Density and bulk modulus of crystals of three elements

Using the unnamed code with PBEsol, we computed the density and bulk modulus of 10 crystals of three elements. The results are listed in the table.

| crystal | density (g/cm³) | bulk modulus (GPa) |
|---|---|---|
| GaIn3Sb4 (P-43m) | 5.66 | 44.68 |
| Ge4TeSe3 (R3m) | 5.88 | 46.40 |
| GaIn5As6 (P31m) | 5.56 | 57.28 |
| In2BP3 (P3m1) | 4.48 | 77.73 |
| Al4CuPt (R-3m) | 6.18 | 118.53 |
| InCuAu2 (P-6m2) | 13.95 | 120.99 |
| Lu2Ge2O7 (Fd-3m) | 8.53 | 213.80 |
| Ir3RuO8 (Immm) | 10.67 | 296.55 |
| NbVC2 (P4/mmm) | 6.96 | 316.06 |
| TaW2N3 (R32) | 15.97 | 390.41 |

When the crystals were compared, those with a higher density mostly also had a higher bulk modulus. This did not hold for InCuAu2 and NbVC2. The density of InCuAu2 was higher, 13.95 g/cm³ against 6.96 g/cm³, yet its bulk modulus was lower, 120.99 GPa against 316.06 GPa.

TaW2N3 had the highest bulk modulus of all the crystals, 390.41 GPa, whereas the bulk modulus of GaIn3Sb4 was the lowest, 44.68 GPa. The 4 crystals that contain indium had a mean bulk modulus of 75.17 GPa, while the mean for the remaining crystals was 230.29 GPa.